The table below lists the substitution energy, distance to the site's neighbours, change in volume per atom and maximum gap near the Fermi level of 12 lead-doped crystals, calculated with PBEsol in the unnamed plane-wave code.

```
crystal     crystal structure                      defect  substitution energy (eV)  mean distance to neighbours (Å)  change in volume (%)  max. gap near the Fermi level (eV)
Ba3In2O5F2             I4/mmm  Pb-doped, cell of 24 atoms                     2.211                            2.202                  3.78                                0.24
Sc3AlN4                  R-3m  Pb-doped, cell of 32 atoms                     7.499                            2.285                  1.66                                0.46
Sc2Al2InN5                R3m  Pb-doped, cell of 40 atoms                     2.657                            2.316                  0.98                                0.47
AlAgHg2S4               I-42m  Pb-doped, cell of 40 atoms                     0.569                            2.823                  2.77                                0.62
ZnSe                 wurtzite  Pb-doped, cell of 36 atoms                     1.527                            2.849                  3.19                                0.77
Al4Ga3P7                  R3m  Pb-doped, cell of 42 atoms                     2.192                            2.656                  1.98                                0.95
ZnS                    P6_3mc  Pb-doped, cell of 32 atoms                     2.143                            2.709                  3.79                                1.03
PtN2                     Pa-3  Pb-doped, cell of 48 atoms                     3.038                            2.217                  2.11                                1.27
ScN               zinc blende  Pb-doped, cell of 32 atoms                     5.484                            2.340                  2.04                                1.57
Sr2NbAlO6               Fm-3m  Pb-doped, cell of 40 atoms                     8.505                            2.178                  5.36                                1.75
Y2O3                     Ia-3  Pb-doped, cell of 40 atoms                     7.318                            2.364                  0.84                                2.77
SiO2                   rutile  Pb-doped, cell of 48 atoms                     8.817                            2.046                  4.49                                3.33
```

The substitution energy ranges from 0.569 eV for Pb-doped AlAgHg2S4 to 8.817 eV for Pb-doped SiO2. In most cases, the crystal with the larger distance to the site's neighbours has the lower substitution energy. Against the tendency, the substitution energy of Pb-doped Y2O3 is higher than that of Pb-doped Ba3In2O5F2 (7.318 eV against 2.211 eV), even though Pb-doped Y2O3 has the larger distance to the site's neighbours (2.364 Å against 2.202 Å). The distance to the site's neighbours barely separates Pb-doped Ba3In2O5F2 and Pb-doped Sr2NbAlO6, at 2.202 Å and 2.178 Å. The substitution energy does: 2.211 eV against 8.505 eV. Keep in mind that these are neutral defects, and that their energies assume atoms are exchanged with the pure elements.